**Crystals of space group Cmm2 compared by band gap, Young's modulus and transverse speed of sound**

Listed are 6 crystals of space group Cmm2 together with their band gap, Young's modulus and transverse speed of sound. The values were calculated in VASP with LDA. These results do not indicate whether every crystal listed can be prepared. Some of them have not been made and exist only in calculations.

| crystal | band gap (eV) | Young's modulus (GPa) | transverse speed of sound (km/s) |
|---|---|---|---|
| AlGa3P2N2 | 0.00 | 173.1 | 3.866 |
| ZnAl2Se2S2 | 2.03 | 78.7 | 2.848 |
| ZnGa2Se2S2 | 1.31 | 82.1 | 2.605 |
| TiTaW2 | 0.00 | 209.8 | 2.234 |
| ZnIn2Se2S2 | 0.95 | 58.9 | 2.123 |
| Sc2ZnSe2S2 | 1.64 | 26.1 | 1.606 |

- Going down the group in the series ZnAl2Se2S2 2.03 eV, ZnGa2Se2S2 1.31 eV, ZnIn2Se2S2 0.95 eV, the band gap falls at each step.
- In general, a higher Young's modulus goes together with a smaller band gap in this set, although the relation is not strict.
- An exception is ZnAl2Se2S2 compared with ZnIn2Se2S2: its Young's modulus is higher, 78.7 GPa against 58.9 GPa, yet its band gap, 2.03 eV, is larger than the 0.95 eV of ZnIn2Se2S2.